Volume per atom and lattice parameter c for a set of crystals of space group P4/mbm that contain osmium

All entries are calculated values: the volume per atom and lattice parameter c of 6 crystals of space group P4/mbm that contain osmium, computed with PBE+U using VASP.

```
crystal       volume per atom (Å³)  c (Å)
Eu2Tl10Os3                   24.56  6.784
Gd2Al2Ga8Os3                 17.32  6.536
Eu2Ga10RuOs2                 17.86  6.646
Eu2Ga10PtOs2                 18.01  6.737
Eu2Ga10Os3                   17.80  6.626
Eu2Al10Os3                   17.73  6.661
```

A larger lattice parameter c is, for most entries, accompanied by a larger volume per atom. One exception concerns Eu2Al10Os3 and Eu2Ga10RuOs2. The lattice parameter c is larger for Eu2Al10Os3 (6.661 Å) than for Eu2Ga10RuOs2 (6.646 Å), whereas the volume per atom is smaller for Eu2Al10Os3 (17.73 Å³) than for Eu2Ga10RuOs2 (17.86 Å³). No crystal in the table exceeds the volume per atom of Eu2Tl10Os3 (24.56 Å³), and none falls below that of Gd2Al2Ga8Os3 (17.32 Å³). Calculations of this kind do not show whether all of these crystals can be made, and some of them exist only on paper.